This screening covered 6 crystals that contain lead. Their band gap and effective electron mass were computed with HSE06 in the unnamed plane-wave code and are collected in the table. The crystal structures used here had been relaxed beforehand with r2SCAN+rVV10. Unlike the other columns, the mean atomic mass comes from the formula alone, not from the calculations.

| crystal | structure | band gap (eV) | mean atomic mass (u) | electron mass (mₑ) |
|---|---|---|---|---|
| Sr3PbO4 | Amm2 | 2.7 | 66.76 | 0.70 |
| SrPbO2 | Pmc2_1 | 2.1 | 81.70 | 0.35 |
| ZnPb2H6 | P2_1/c | 1.5 | 53.98 | 0.31 |
| PbO | P6_3mc | 2.4 | 111.60 | 0.52 |
| SrPb3O4 | Pm | 2.7 | 96.65 | 0.35 |
| PbHCl2 | P2_1/c | 1.4 | 69.78 | 0.71 |

Knowing the effective electron mass of a crystal in this set tells us little about its mean atomic mass.